Below are 11 crystals that contain rubidium with their effective electron mass and minimum direct gap. The values come from PBE calculations run in FLEUR MaX-R8.1. Before these calculations, the structures had been relaxed with PBEsol. The mean atomic mass is given for reference. It is derived from the formula, not computed.

| crystal | electron mass (mₑ) | mean atomic mass (u) | minimum direct gap (eV) |
|---|---|---|---|
| RbAu3Se2 (P-3m1) | 0.31 | 139.1 | 1.629 |
| RbAgCl2 (P4/mmm) | 0.33 | 66.1 | 2.447 |
| RbLuS2 (R-3m) | 0.49 | 81.1 | 3.034 |
| Rb4HCl3 (P4/mmm) | 0.51 | 56.2 | 3.603 |
| CsRbI2 (P4/mmm) | 0.32 | 118.0 | 3.616 |
| CsRbI2 (P-3m1) | 0.34 | 118.0 | 3.920 |
| CsRbBr2 (P4/mmm) | 0.33 | 94.5 | 4.290 |
| Rb2KBiF6 (Fm-3m) | 2.54 | 53.3 | 4.843 |
| Rb2ClF (P4/mmm) | 0.47 | 56.3 | 4.905 |
| CsRbCl2 (P4/mmm) | 0.39 | 72.3 | 5.099 |
| RbLuF4 (R-3m) | 0.50 | 56.1 | 6.456 |

The effective electron mass ranges from 0.31 mₑ for RbAu3Se2 to 2.54 mₑ for Rb2KBiF6. There is a broad trend in the table. A higher mean atomic mass tends to go with a smaller effective electron mass, though not in every case. RbLuS2 and RbAgCl2 go against this. Although RbLuS2 has the higher mean atomic mass of the two (81.1 u and 66.1 u), its effective electron mass of 0.49 mₑ is larger than the 0.33 mₑ of RbAgCl2. Taken as a group, the 3 crystals that contain fluorine have a mean effective electron mass of 1.17 mₑ. The remaining crystals have a mean of 0.38 mₑ. Replacing one element by the next one down its group lowers the effective electron mass each time: CsRbCl2 0.39 mₑ, CsRbBr2 0.33 mₑ, CsRbI2 (P4/mmm) 0.32 mₑ.